Listed here are 8 crystals that contain platinum with their maximum atomic spin moment, degree of spin polarisation near the Fermi level, density of states near the Fermi level and Fermi velocity. The values were calculated with r2SCAN, using VASP 6.6.1. Before these calculations, the structures were relaxed with PBEsol.

```
crystal,structure,max. spin moment of an atom (μB),degree of spin polarisation (%),DOS within 0.2 eV of the Fermi level (states/eV per atom),mean Fermi velocity (×10⁵ m/s)
FeCoNiPt,Pmm2,3.03,64.5,0.818,3.2
Ni2PdPt,R3m,0.92,57.5,0.902,3.8
FePdPt2,I4/mmm,3.41,16.6,0.682,3.9
NiCuPt,P3m1,0.82,59.9,0.820,4.0
CoAgPtRu,Pmmm,2.24,56.7,0.732,4.0
CoPt,WC type,2.08,64.1,0.862,4.2
CoPt,R-3m,2.02,62.3,0.864,4.5
MnAlPt2,Heusler,4.02,16.4,0.415,8.0
```

On the whole, the density of states near the Fermi level is lower where the maximum atomic spin moment is larger. One exception is CoPt (R-3m): its maximum atomic spin moment of 2.02 μB is larger than the 0.82 μB of NiCuPt, but its density of states near the Fermi level, 0.864 states/eV per atom, is higher than that of NiCuPt, 0.820 states/eV per atom. Among the entries, 3 crystals contain nickel. Their mean maximum atomic spin moment is 1.59 μB, while that of the others is 2.75 μB.